Results for crystals with the Heusler structure: shear modulus and lattice parameter a

We calculated shear modulus and lattice parameter a for 10 crystals with the Heusler structure. The method was PET-OMat-S and the program was UPET. The results are collected in the table below.

```
crystal,shear modulus (GPa),a (Å)
MnCo2Si,96.44,5.631
Eu2AlHg,20.24,7.706
KLi2Sb,12.32,7.215
LiIn2Ir,35.45,6.544
TiTaRu2,73.73,6.254
MnRh2Si,26.66,5.976
Li2AgSn,17.81,6.525
MnGaCo2,101.43,5.691
LiAl2Ir,60.74,6.037
LiGa2Ir,36.28,6.103
```

On the whole, a larger lattice parameter a goes with a lower shear modulus in this table. A few crystals may not follow this. TiTaRu2 and MnRh2Si go against this tendency. TiTaRu2 has the larger lattice parameter a of the two (6.254 Å and 5.976 Å), but its shear modulus of 73.73 GPa is higher than that of MnRh2Si, which is 26.66 GPa. It helps to look at a subset. Among the crystals, 3 contain manganese. Their mean shear modulus is 74.84 GPa, against 36.65 GPa for the remaining ones.